Each row gives the maximum zone-centre phonon frequency without LO shift, density and shear modulus of one of 10 crystals that contain molybdenum, as calculated with EAM in LAMMPS.

```
crystal     structure  max. phonon at Γ, no LO shift (cm⁻¹)  density (g/cm³)  shear modulus (GPa)
Ta2W2Mo          Fmm2                                 237.8           16.534               105.73
TaW2Mo           Cmm2                                 239.7           16.462               120.54
W6Mo              R-3                                 243.6           17.932               154.24
W4Mo3            C2/m                                 252.8           15.295               142.13
TaWMo2           Cmm2                                 260.1           14.272               113.72
TaW2Mo2          Fmm2                                 260.1           15.255               121.52
WMo6              R-3                                 263.6           11.479               129.45
AlMo2        fluorite                                 281.1            6.508                30.98
Ti3Mo5           C2/m                                 308.7            7.950                85.99
Ti2TaCo8Mo       P3m1                                 403.5            8.964                60.39
```

The highest maximum zone-centre phonon frequency without LO shift in the table belongs to Ti2TaCo8Mo (403.5 cm⁻¹), the lowest to Ta2W2Mo (237.8 cm⁻¹). As a rule, a higher density goes with a lower maximum zone-centre phonon frequency without LO shift, though not in every case.

An exception: Ti2TaCo8Mo, with density 8.964 g/cm³, has a maximum zone-centre phonon frequency without LO shift of 403.5 cm⁻¹, while AlMo2, with density 6.508 g/cm³, has 281.1 cm⁻¹. So Ti2TaCo8Mo has the higher density, but its maximum zone-centre phonon frequency without LO shift is higher. The mean maximum zone-centre phonon frequency without LO shift is 251.1 cm⁻¹ among the 7 crystals that contain tungsten and 331.1 cm⁻¹ among the rest.